For 7 crystals of space group R3m, we calculated the density and volume per atom. The calculations used r2SCAN and were carried out in VASP 6.6.1. The mean atomic mass needs no simulation. Each formula determines it.

| crystal | mean atomic mass (u) | density (g/cm³) | volume per atom (Å³) |
|---|---|---|---|
| Ti5V2C2N5 | 31 | 5.473 | 9.433 |
| Ti3ZnCdO8 | 35 | 4.766 | 12.043 |
| Ca4Si5Ge3 | 43 | 3.125 | 22.963 |
| Co2PtRu2Si10 | 53 | 6.261 | 14.074 |
| TaAlSiC | 62 | 7.833 | 13.145 |
| InCdSbSe | 107 | 5.513 | 32.224 |
| MgHgTeSe | 108 | 5.787 | 30.950 |

- Of all the crystals here, InCdSbSe has the largest volume per atom, at 32.224 Å³. Ti5V2C2N5 has the smallest, at 9.433 Å³.
- The mean atomic mass and the volume per atom mostly move together. A higher mean atomic mass usually comes with a larger volume per atom.
- The tendency does not hold for TaAlSiC and Ca4Si5Ge3. Of the two, TaAlSiC has the higher mean atomic mass, at 62 u compared with 43 u. But its volume per atom of 13.145 Å³ is smaller than the 22.963 Å³ of Ca4Si5Ge3.